Table: maximum zone-centre phonon frequency without LO shift, mean nearest-neighbour distance and formation energy of crystals that contain silicon

Below are maximum zone-centre phonon frequency without LO shift, mean nearest-neighbour distance and formation energy of 8 crystals that contain silicon. All values come from PBE calculations run in Quantum ESPRESSO 7.5.

| crystal | structure | max. phonon at Γ, no LO shift (cm⁻¹) | mean nearest-neighbour distance (Å) | formation energy (eV/atom) |
|---|---|---|---|---|
| SiGeO4 | I-4 | 980 | 1.655 | -2.1568 |
| Sc2TiSiO7 | Cm | 970 | 1.788 | -3.2288 |
| ZnSiN2 | R-3m | 705 | 2.003 | -0.3075 |
| Li2Be2SiS | P4mm | 570 | 2.374 | -0.3888 |
| SrSi2 | I4/mmm | 477 | 2.504 | 0.0943 |
| Si3Ge5 | P-43m | 390 | 2.434 | 0.0227 |
| PtSi4 | P4/nbm | 347 | 2.507 | -0.1120 |
| CoSi2 | fluorite | 331 | 2.320 | -0.4483 |

Crystals with a higher formation energy mostly have a larger mean nearest-neighbour distance. Not every pair follows this. For SiGeO4 the formation energy is -2.1568 eV/atom, for Sc2TiSiO7 it is -3.2288 eV/atom, yet the mean nearest-neighbour distance of SiGeO4, at 1.655 Å, is smaller than the 1.788 Å of Sc2TiSiO7. Of all entries, SrSi2 has the highest formation energy at 0.0943 eV/atom, while Sc2TiSiO7 has the lowest at -3.2288 eV/atom.